A computational survey of effective electron mass and effective hole mass in crystals of space group C222_1

Using the unnamed code at the PBEsol level, I obtained the effective electron mass and effective hole mass for 9 crystals of space group C222_1, as tabulated below.

```
crystal	electron mass (mₑ)	hole mass (mₑ)
SiSe2	1.02	1.9
SiS2	0.87	1.9
NaLiAl2S4	0.34	1.1
NaLiAl2Se4	0.25	0.9
NaLiIn2Se4	0.23	0.6
MgZnHgTe3	0.08	0.2
Mg2CdHg2Te5	0.06	0.2
AlGaInAs3	0.04	0.1
AlGa2Sb2As	0.03	0.1
```

A larger effective electron mass mostly goes along with a larger effective hole mass in this set.